Here are 10 crystals of space group P31m. The columns show transverse speed of sound and Poisson's ratio. These are calculated values. The method is PET-OMat-S, and the program is UPET 0.3.1.

| crystal | transverse speed of sound (km/s) | Poisson's ratio |
|---|---|---|
| Cd6TeSe2S3 | 1.73 | 0.35 |
| ZnHg8Te6S3 | 1.40 | 0.34 |
| Zn3Hg3TeSe3S2 | 1.76 | 0.32 |
| Sc2AlIn3N6 | 3.32 | 0.32 |
| Al2GaIn3As3P3 | 2.73 | 0.27 |
| AlGa2B3N6 | 5.24 | 0.27 |
| Ga6P5N | 3.57 | 0.23 |
| Si5Ge4Sn3 | 2.99 | 0.23 |
| TaSi5C6 | 5.19 | 0.23 |
| SiGe5C6 | 5.23 | 0.16 |

The Poisson's ratio and the transverse speed of sound tend to move in opposite directions. A higher Poisson's ratio usually comes with a lower transverse speed of sound. Not every pair fits. AlGa2B3N6 has the higher Poisson's ratio, 0.27 compared with 0.23 for Ga6P5N. Its transverse speed of sound, 5.24 km/s, is higher than the 3.57 km/s of Ga6P5N.

The mean Poisson's ratio is 0.21 for the 3 crystals that contain silicon. It is 0.30 for the remaining ones. Cd6TeSe2S3 has the highest Poisson's ratio in the table, at 0.35. SiGe5C6 has the lowest, at 0.16.